Computed minimum direct gap, mean nearest-neighbour distance, electron affinity and ionisation energy for a set of films with (100) faces

For 9 films with (100) faces, the minimum direct gap, mean nearest-neighbour distance, electron affinity and ionisation energy were calculated with PBEsol. The program used was VASP 6.6.1. The table below shows the results.

\begin{tabular}{lrrrrrr}
\hline
crystal & crystal structure & film & minimum direct gap (eV) & mean nearest-neighbour distance (Å) & electron affinity (eV) & ionisation energy (eV) \\
\hline
NbNO(100) & I4\_1md & 3.9 Å & 2.0 & 1.9244 & 5.00 & 6.84 \\
ZnSiO3(100) & C2/m & 11.8 Å & 1.5 & 1.8124 & 4.91 & 6.42 \\
BaSrHf2O6(100) & I-42m & 11.6 Å & 3.8 & 2.1271 & 2.16 & 5.85 \\
MgZnO2(100) & Pmn2\_1 & 9.8 Å & 2.1 & 1.9282 & 3.67 & 5.75 \\
AlGa2P3(100) & Imm2 & 7.7 Å & 1.4 & 2.3316 & 4.32 & 5.50 \\
In2PN(100) & Pmn2\_1 & 5.7 Å & 0.9 & 2.2154 & 4.46 & 5.13 \\
MgHg2Te3(100) & I-4m2 & 6.9 Å & 1.1 & 2.7669 & 4.02 & 5.08 \\
Pb5TeSe4(100) & C2/m & 12.6 Å & 0.6 & 2.8959 & 3.97 & 4.62 \\
PbSnS2(100) & C2/m & 20.6 Å & 0.4 & 2.6911 & 3.83 & 4.23 \\
\hline
\end{tabular}

As a rule of thumb for this table, the larger the mean nearest-neighbour distance, the lower the ionisation energy. Not every pair of crystals follows it. The tendency does not hold for NbNO(100) and ZnSiO3(100). For NbNO(100), the mean nearest-neighbour distance is 1.9244 Å and the ionisation energy is 6.84 eV. For ZnSiO3(100), they are 1.8124 Å and 6.42 eV. So NbNO(100) has the larger mean nearest-neighbour distance but the higher ionisation energy. The highest ionisation energy in the table belongs to NbNO(100) (6.84 eV), and the lowest to PbSnS2(100) (4.23 eV). The 4 crystals that contain oxygen have a mean ionisation energy of 6.21 eV. The mean for the other crystals is 4.91 eV.